Debye temperature, Poisson's ratio and formation energy in crystals with the fluorite structure

We calculated the Debye temperature, Poisson's ratio and formation energy of 6 crystals with the fluorite structure. The method was LDA. The program was CP2K. The results are collected in the table below.

```
crystal  elastic Debye temperature (K)  Poisson's ratio  formation energy (eV/atom)
GePb2                             76.4           0.4557                       0.175
NiGe2                            293.8           0.3740                      -0.131
CoGe2                            316.0           0.3691                      -0.143
NiSi2                            479.0           0.3514                      -0.386
CoSi2                            552.0           0.3313                      -0.514
ZrO2                             654.6           0.3083                      -3.809
```

If you list the crystals by Poisson's ratio, they also stand in order of formation energy. Every single crystal fits.